### Surface energy and band gap of films with (100) faces that contain oxygen

The surface energy and band gap shown for the following 10 films with (100) faces that contain oxygen were obtained by calculation, with PBE as the method and SIESTA 5.4.2 as the code.

\begin{tabular}{lrrrr}
\hline
crystal & crystal structure & film & surface energy (J/m²) & band gap (eV) \\
\hline
ZrO2(100) & P4\_2/nmc & 12.7 Å & 1.306 & 3.21 \\
SrCu2O3(100) & Pmmn & 9.9 Å & 0.914 & 0.00 \\
ZrTiO4(100) & Pmma & 5.8 Å & 0.768 & 2.18 \\
ZrGeO4(100) & Cmmm & 13.2 Å & 0.696 & 0.93 \\
GaCoAgO3(100) & Pmn2\_1 & 6.0 Å & 0.635 & 0.00 \\
TiNbO4(100) & Cmmm & 13.4 Å & 0.619 & 0.00 \\
TiGeO4(100) & Cmmm & 9.7 Å & 0.611 & 0.91 \\
ScGaO3(100) & C2/m & 19.0 Å & 0.573 & 3.35 \\
KLaPdO3(100) & C2/m & 13.0 Å & 0.571 & 0.33 \\
NbVO5(100) & Pmn2\_1 & 7.4 Å & 0.417 & 2.05 \\
\hline
\end{tabular}

The surface energy ranges from 0.417 J/m² for NbVO5(100) to 1.306 J/m² for ZrO2(100). In this table, the band gap and the surface energy show no clear relation to each other. Of the crystals listed, 3 contain zirconium. Their mean surface energy is 0.923 J/m², compared with 0.620 J/m² for the others.